## Point defects in crystals that contain zinc: calculated gap between filled and empty levels and maximum atomic spin moment

This table gathers calculated values of the gap between filled and empty levels and maximum atomic spin moment for 6 point defects in crystals that contain zinc. All of them come from mBJ calculations run in VASP. Structural relaxation was carried out earlier with r2SCAN, and the relaxed structures served as input for these calculations.

```
crystal  crystal structure                                      defect  gap between filled and empty levels (eV)  max. spin moment of an atom (μB)
LiZnPS4                I-4                  Sn-doped, cell of 35 atoms                                       0.0                              0.14
ZnO              rock salt                Zn vacancy, cell of 31 atoms                                       0.0                              0.17
Mg2ZnO3              P-3m1            H interstitial, cell of 25 atoms                                       0.8                              0.21
MgZnO2                R-3m                Zn vacancy, cell of 27 atoms                                       0.0                              0.24
Mg5ZnO6               P31m  Mg vacancy (site 2 of 2), cell of 35 atoms                                       0.1                              0.49
Mg3ZnO4               C2/m                  Cu-doped, cell of 32 atoms                                       2.2                              0.80
```

In general, a larger gap between filled and empty levels goes along with a larger maximum atomic spin moment in these crystals, with some exceptions. Not every pair fits the tendency. The gap between filled and empty levels of the H interstitial in Mg2ZnO3 (0.8 eV) is larger than that of the Zn vacancy in MgZnO2 (0.0 eV), but the maximum atomic spin moment of the H interstitial in Mg2ZnO3, 0.21 μB, is smaller than the 0.24 μB found for the Zn vacancy in MgZnO2.